## Films with (110) faces: minimum direct gap, electron affinity and ionisation energy

This table holds minimum direct gap, electron affinity and ionisation energy for 7 films with (110) faces. The calculations used PBE as implemented in CP2K 2026.2. Before the calculations, the structures were relaxed with PBEsol.

```
crystal       crystal structure                     film  minimum direct gap (eV)  electron affinity (eV)  ionisation energy (eV)
GaN(110)                      –  11 Å, Ga at the surface                    1.599                     4.2                   5.726
YAl2N3(110)              Cmc2_1                   10.0 Å                    2.090                     1.6                   3.695
GaAlP2(110)               I-42d                    3.9 Å                    2.210                     3.8                   5.859
Ti2N2O(110)              Cmc2_1                    5.1 Å                    2.267                     2.6                   4.806
ZnS(110)            zinc blende                   11.4 Å                    2.429                     3.6                   6.040
AlN(110)            zinc blende                   10.8 Å                    2.693                     3.0                   5.607
Rb4HCl3(110)             P4/mmm                    6.5 Å                    3.214                     0.8                   3.972
```

The largest electron affinity is found for GaN(110) (4.2 eV), the smallest electron affinity for Rb4HCl3(110) (0.8 eV). In most cases, the crystal with the higher ionisation energy also has the larger electron affinity. Not all crystals follow this. ZnS(110) has a higher ionisation energy than GaN(110), 6.040 eV against 5.726 eV. Its electron affinity, 3.6 eV, is still smaller than the 4.2 eV of GaN(110).